# Calculated formation energy, density of states near the Fermi level and volume per atom of crystals of space group P3m1

This page gathers formation energy, density of states near the Fermi level and volume per atom for 10 crystals of space group P3m1. None of these numbers are measured. They come from PBE+D3(BJ) calculations run in GPAW 26.7.0.

```
crystal,formation energy (eV/atom),DOS within 0.2 eV of the Fermi level (states/eV per atom),volume per atom (Å³)
NbReTe2Se2,-0.3155,0.8,22.2
TaSbI,-0.0239,0.7,25.7
Ti2TeS3,-1.1153,0.6,19.9
NbSn2Te3Se3,-0.3036,0.6,25.9
GaIn2S4,-0.5995,0.4,23.9
TiMoTeSe3,-0.7322,0.3,21.2
Ti3Se5S,-1.1751,0.3,20.0
VWTe2S2,-0.5618,0.3,20.1
GaCuSb2Se5,-0.2687,0.2,22.3
TiMo2Se3S3,-0.9371,0.2,18.6
```

The largest volume per atom in the table belongs to NbSn2Te3Se3 (25.9 Å³). The smallest volume per atom belongs to TiMo2Se3S3 (18.6 Å³). Crystals with a larger volume per atom tend to have a higher formation energy as well, though not in every case. Not every pair follows this. For GaIn2S4 the volume per atom is 23.9 Å³ and the formation energy is −0.5995 eV/atom. For NbReTe2Se2 they are 22.2 Å³ and −0.3155 eV/atom. So the larger volume per atom here comes with the lower formation energy. The volume per atom of Ti3Se5S (20.0 Å³) is very close to that of VWTe2S2 (20.1 Å³). Their formation energy, −1.1751 eV/atom and −0.5618 eV/atom, is clearly different.